Crystals that contain phosphorus: mean nearest-neighbour distance and density

I ran PBE calculations in VASP 6.6.1 for 11 crystals that contain phosphorus. The table gives their mean nearest-neighbour distance and density. The mean atomic mass column comes straight from the formula, not from any calculation.

| crystal | structure | mean nearest-neighbour distance (Å) | mean atomic mass (u) | density (g/cm³) |
|---|---|---|---|---|
| Li3PSeS3 | Aem2 | 2.230 | 28.4 | 2.277 |
| ScB5P | P4mm | 1.826 | 18.6 | 2.567 |
| GaP3O9 | Cc | 1.557 | 23.6 | 3.119 |
| AlGaIn4AsP5 | Cm | 2.498 | 65.5 | 4.361 |
| AlB3Sb2P2 | Amm2 | 2.136 | 45.6 | 4.440 |
| AlIn6Sb4P3 | R3m | 2.664 | 92.6 | 4.935 |
| CaTiPd4P4 | C2/m | 2.373 | 63.8 | 6.566 |
| Au2P3 | C2/m | 2.281 | 97.4 | 8.283 |
| TaW2MoP4 | P-6m2 | 2.476 | 96.1 | 10.696 |
| VRe3P4 | Pmm2 | 2.401 | 91.7 | 10.867 |
| OsBiP | Pmn2_1 | 2.472 | 143.4 | 12.110 |

Crystals with a larger mean nearest-neighbour distance mostly have a higher mean atomic mass as well. It is a tendency, not a strict rule. AlGaIn4AsP5 and Au2P3 go against this. AlGaIn4AsP5 has the larger mean nearest-neighbour distance, 2.498 Å against 2.281 Å. Yet its mean atomic mass is lower, 65.5 u against 97.4 u. Likewise, AlIn6Sb4P3 and OsBiP do not follow it. For mean nearest-neighbour distance, AlIn6Sb4P3 comes out at 2.664 Å and OsBiP at 2.472 Å, so AlIn6Sb4P3 has the larger mean nearest-neighbour distance. For mean atomic mass, AlIn6Sb4P3 gives 92.6 u and OsBiP gives 143.4 u, so the mean atomic mass of AlIn6Sb4P3 is lower.

With PBE, volumes usually come out slightly too large. The densities come out slightly too low as a result. These results do not tell us which of the crystals can be made. Some have never been made and exist only on paper.